## Lattice parameter c, transverse speed of sound and longitudinal speed of sound of crystals of the NiAs type

The table below covers 7 crystals of the NiAs type. The lattice parameter c, transverse speed of sound and longitudinal speed of sound in it were calculated with PBEsol, using VASP 6.6.1.

\begin{tabular}{lrrr}
\hline
crystal & c (Å) & transverse speed of sound (km/s) & longitudinal speed of sound (km/s) \\
\hline
SiC & 4.7370 & 6.63 & 11.095 \\
ScN & 5.4744 & 5.53 & 9.359 \\
CoRh & 8.3133 & 3.27 & 5.914 \\
HfC & 5.7142 & 3.39 & 5.821 \\
RhTe & 5.5925 & 2.03 & 4.512 \\
AgPt & 9.4041 & 1.99 & 4.192 \\
LiBr & 6.3424 & 2.19 & 3.797 \\
\hline
\end{tabular}

A crystal with a higher transverse speed of sound here usually has a smaller lattice parameter c, though it isn't a strict rule. Against the trend, CoRh has a higher transverse speed of sound than RhTe, 3.27 km/s against 2.03 km/s, and a lattice parameter c that is larger, 8.3133 Å against 5.5925 Å. For lattice parameter c, the two ends are AgPt at 9.4041 Å and SiC at 4.7370 Å.